# Distance to the site's neighbours and change in volume per atom of point defects in crystals that contain tin

For 18 point defects in crystals that contain tin, the distance to the site's neighbours and change in volume per atom were calculated with MACE-MPA-0, using MACE, and are listed in the table.

| crystal | crystal structure | defect | mean distance to neighbours (Å) | change in volume (%) |
|---|---|---|---|---|
| Si2SnO6 | C2 | Sb-doped, cell of 36 atoms | 1.925 | -0.1 |
| Si3SnO8 | Immm | Ga-doped, cell of 48 atoms | 1.976 | 1.2 |
| ZnSnO3 | R3c | V-doped, cell of 40 atoms | 2.003 | -1.4 |
| SnO2 | Pa-3 | Cr-doped, cell of 24 atoms | 2.050 | -2.4 |
| Sr2ZrSnO6 | I4/m | 16.7% N | 2.083 | 1.1 |
| CaSc2SnO6 | R3 | Y-doped, cell of 40 atoms | 2.274 | 1.6 |
| Mg2Sn3O8 | P6_3mc | Bi-doped, cell of 26 atoms | 2.382 | 7.4 |
| Si3Ge3Sn2 | P3m1 | Mn-doped, cell of 32 atoms | 2.482 | -0.4 |
| CaCu2SnSe4 | I-4 | Zn-doped, cell of 32 atoms | 2.533 | 1.1 |
| Si9Sn | R3m | Sb-doped, cell of 40 atoms | 2.604 | -0.2 |
| SiGe2Sn | P3m1 | 5.56% As, +2% biaxial strain in the (0001) plane | 2.627 | 0.0 |
| Ge15Sn | P3m1 | Sb-doped, cell of 48 atoms | 2.658 | 0.9 |
| InNi3Sn2 | P6/mmm | Mg-doped, cell of 36 atoms | 2.674 | -0.2 |
| SiGe4Sn3 | P3m1 | 6.25% Sb | 2.684 | 1.2 |
| SnAs | rock salt | 3.7% Sb | 2.991 | 0.9 |
| Ta3Sn | Pm-3n | Nb-doped, cell of 32 atoms | 3.080 | 0.1 |
| Sn4PbSe5 | I4/mmm | 20% Cl | 3.137 | 1.9 |
| Zr3Sn | Pm-3n | W-doped, cell of 32 atoms | 3.203 | -1.3 |

Across these entries, the change in volume per atom and the distance to the site's neighbours vary without an evident pattern between them. Of the crystals listed, 7 contain oxygen. Their mean distance to the site's neighbours is 2.099 Å, compared with 2.788 Å for the others. Among these crystals, W-doped Zr3Sn has the largest distance to the site's neighbours (3.203 Å) and Sb-doped Si2SnO6 the smallest (1.925 Å).